The table below has 7 sheets that contain gallium in it. The columns are layer spacing, minimum direct gap and effective electron mass. None of it is measured. It all comes from r2SCAN+D3(BJ) runs in the unnamed code.

```
crystal,form,layer spacing (Å),minimum direct gap (eV),electron mass (mₑ)
ZnGa2S4,2 layers,12.13,1.8,0.20
Ga3In3TeSe5,2 layers,8.36,1.6,0.18
GaIn3Se3S,2 layers,8.28,1.6,0.18
GaInS2,2 layers,8.02,1.9,0.22
GaS,4 layers,7.78,2.5,0.50
Ga2SnI6,2 layers,7.76,2.5,0.62
GaTeCl,2 layers,7.26,2.8,0.31
```

For the layer spacing, the two ends are ZnGa2S4 at 12.13 Å and GaTeCl at 7.26 Å. Now compare the minimum direct gap with the layer spacing. A larger minimum direct gap mostly comes with a smaller layer spacing. The trend isn't perfect. Compare ZnGa2S4 with GaIn3Se3S. Minimum direct gap: 1.8 eV and 1.6 eV. Layer spacing: 12.13 Å and 8.28 Å. So ZnGa2S4 has the larger minimum direct gap, but its layer spacing is larger.